None of the numbers below were measured. The mean nearest-neighbour distance and effective electron mass of these 16 crystals of space group R3 were calculated with PBEsol in VASP.

```
crystal      mean nearest-neighbour distance (Å)  electron mass (mₑ)
LiMgAgC2O6                                1.5187                0.87
WGe3Pb3O12                                1.8618                2.36
Ge3Sn3N8                                  1.9110                0.13
ScAl2Ga5O12                               1.9166                0.31
YAl2Ga5O12                                1.9277                0.29
LaAl2Ga5O12                               1.9326                0.29
Sc3AlGa4O12                               1.9454                0.43
Al4GaBi3O12                               1.9678                0.61
MgIn2GeO6                                 1.9722                0.23
AlGaIn2O6                                 1.9766                0.22
KNaTaNbO6                                 2.0341                3.40
GaIn3O6                                   2.0497                0.16
Lu3GaO6                                   2.0667                0.37
ZrHfCd2O6                                 2.0861                0.38
Y2ScBiO6                                  2.1707                3.92
K6TaNbSe8                                 2.7386                1.09
```

K6TaNbSe8 has the largest mean nearest-neighbour distance in the table, at 2.7386 Å, and LiMgAgC2O6 the smallest, at 1.5187 Å. In this table, mean nearest-neighbour distance and effective electron mass show no clear connection. Down the group, the mean nearest-neighbour distance climbs steadily: ScAl2Ga5O12 1.9166 Å, YAl2Ga5O12 1.9277 Å, LaAl2Ga5O12 1.9326 Å. The mean nearest-neighbour distance barely differs between KNaTaNbO6 (2.0341 Å) and GaIn3O6 (2.0497 Å), but the effective electron mass clearly does, at 3.40 mₑ and 0.16 mₑ.